All 8 crystals of space group Pmm2 in the table were calculated in MACE with MACE-MPA-0, and the Young's modulus, bulk modulus, Debye temperature and longitudinal speed of sound given are the resulting values.

| crystal | Young's modulus (GPa) | bulk modulus (GPa) | elastic Debye temperature (K) | longitudinal speed of sound (km/s) |
|---|---|---|---|---|
| CaCdAsI | 13.2 | 23.80 | 110 | 2.8 |
| Ni12Sn3Sb | 146.1 | 165.29 | 340 | 5.0 |
| NiCu2Ru | 170.4 | 165.93 | 372 | 5.1 |
| MnCo7 | 213.1 | 144.70 | 461 | 5.4 |
| TaNbC2 | 240.7 | 315.89 | 426 | 6.4 |
| Nb2AsP | 250.7 | 191.54 | 476 | 6.6 |
| WMoN2 | 543.6 | 439.13 | 624 | 7.5 |
| CrMoN2 | 424.8 | 345.81 | 720 | 8.4 |

There is a general tendency here: where the bulk modulus is higher, the Young's modulus is usually higher as well. This does not hold for Ni12Sn3Sb and MnCo7. The bulk modulus of Ni12Sn3Sb is higher (165.29 GPa against 144.70 GPa), but its Young's modulus of 146.1 GPa is lower than the 213.1 GPa of MnCo7. The bulk modulus ranges from 23.80 GPa for CaCdAsI up to 439.13 GPa for WMoN2.